## Summary of elastic constant C12 and lattice parameter c for crystals of space group I-42m

Listed below are 14 crystals of space group I-42m together with their elastic constant C12 and lattice parameter c. These values were obtained from PET-OMat-S+D3(BJ) calculations in UPET.

```
crystal     C12 (GPa)    c (Å)
TlAgHg2Te4      33.91  13.0961
InAgHg2Te4      36.57  12.9267
AlAgHg2Te4      37.77  12.5158
Al2CuAgTe4      48.88  12.4003
Ga2CdPbAs4      46.40  12.0529
MgCu2GeTe4      45.22  11.9068
Cu2HgGeTe4      46.45  11.9038
Ga2CdSnAs4      49.47  11.7916
Al4Sb2AsP       51.99  11.7396
LiGa2AgS4       57.30  11.7171
ScCd2CuS4       62.34  11.4295
Ga2CdGeAs4      47.80  11.3786
Ga2CdSiAs4      50.03  11.1860
B4Sb2AsP        63.70   9.8782
```

In general, crystals with a larger lattice parameter c have a lower elastic constant C12, although the relation is not strict. One exception is Al4Sb2AsP, compared with Ga2CdGeAs4. Although the lattice parameter c of Al4Sb2AsP is larger (11.7396 Å against 11.3786 Å), its elastic constant C12 (51.99 GPa) is higher than that of Ga2CdGeAs4 (47.80 GPa). Of the crystals in the table, B4Sb2AsP has the highest elastic constant C12, at 63.70 GPa, and TlAgHg2Te4 has the lowest, at 33.91 GPa.